## Values of density of states near the Fermi level and Fermi velocity in a set of crystals that contain mercury

For 9 crystals that contain mercury, the density of states near the Fermi level and Fermi velocity were calculated with LDA using GPAW, and the results are collected below. Before the property calculations, each structure was relaxed with PBEsol. Unlike the calculated columns, the mean atomic mass comes from the formula.

```
crystal             DOS within 0.2 eV of the Fermi level (states/eV per atom)  mean Fermi velocity (×10⁵ m/s)  mean atomic mass (u)
HgPbSeS (Pmm2)                                                            0.2                             6.4                   130
MnHgSeS (P3m1)                                                            0.2                             1.9                    92
HgPbTeS (R3m)                                                             0.2                             5.0                   142
HgPd (P4/mmm)                                                             0.3                            10.0                   154
CuHg3 (I4/mmm)                                                            0.3                            10.3                   166
CuHg3 (Cu3Au type)                                                        0.3                            11.1                   166
MnHgTeSe (P3m1)                                                           0.4                             2.1                   116
Hg3Sb (Pmmm)                                                              0.4                            10.8                   181
BaHg (CsCl type)                                                          0.7                             7.0                   169
```

In most cases, the higher the Fermi velocity, the higher the mean atomic mass. Compared with BaHg, CuHg3 (I4/mmm) has a higher Fermi velocity (10.3 ×10⁵ m/s versus 7.0 ×10⁵ m/s) and yet a lower mean atomic mass (166 u versus 169 u). Grouping the crystals by whether they contain selenium gives a mean Fermi velocity of 3.5 ×10⁵ m/s for the 3 that do and 9.0 ×10⁵ m/s for the others.